Minimum optical phonon frequency and elastic constant C11 of crystals of space group P4/mmm that contain gold

Here we report the minimum optical phonon frequency and elastic constant C11 for 10 crystals of space group P4/mmm that contain gold, all calculated with EAM using LAMMPS.

| crystal | min. optical phonon at Γ (cm⁻¹) | C11 (GPa) |
|---|---|---|
| FeAuPt2 | 95 | 299.13 |
| MgAuPd6 | 86 | 172.87 |
| AlAuPd6 | 85 | 199.13 |
| FeAuPd6 | 87 | 228.58 |
| Au6PdPt | 59 | 199.14 |
| Ag6AuPd | 74 | 137.83 |
| Fe6AuPt | 84 | 165.66 |
| TiAg2Au | 108 | 119.78 |
| Ni7Au | 103 | 274.00 |
| NiAu2Pd | 69 | 225.01 |

TiAg2Au shows the lowest elastic constant C11 (119.78 GPa), while FeAuPt2 shows the highest (299.13 GPa). The elastic constant C11 varies without any clear dependence on the minimum optical phonon frequency.